# Computed density of states near the Fermi level, formation energy and shear modulus for crystals of two elements

Here are the density of states near the Fermi level, formation energy and shear modulus of 6 crystals of two elements, as obtained from optB88-vdW calculations with SIESTA 5.4.2.

```
crystal   structure  DOS within 0.2 eV of the Fermi level (states/eV per atom)  formation energy (eV/atom)  shear modulus (GPa)
NiSn      CsCl type                                                       0.59                       0.197                   11
Na2Zn        I4/mcm                                                       0.37                       0.005                   13
TiZn3    Cu3Au type                                                       0.81                      -0.219                   50
ScS       rock salt                                                       0.54                      -2.222                   58
CoSi2      fluorite                                                       0.36                      -0.359                   62
MoP         WC type                                                       0.41                      -0.618                  129
```

The extremes of the shear modulus are MoP at 129 GPa and NiSn at 11 GPa. There is a tendency for the shear modulus to be lower where the formation energy is higher. An exception to this is CoSi2 compared with ScS. Its formation energy is higher (-0.359 eV/atom against -2.222 eV/atom), and still its shear modulus (62 GPa) is higher than that of ScS (58 GPa).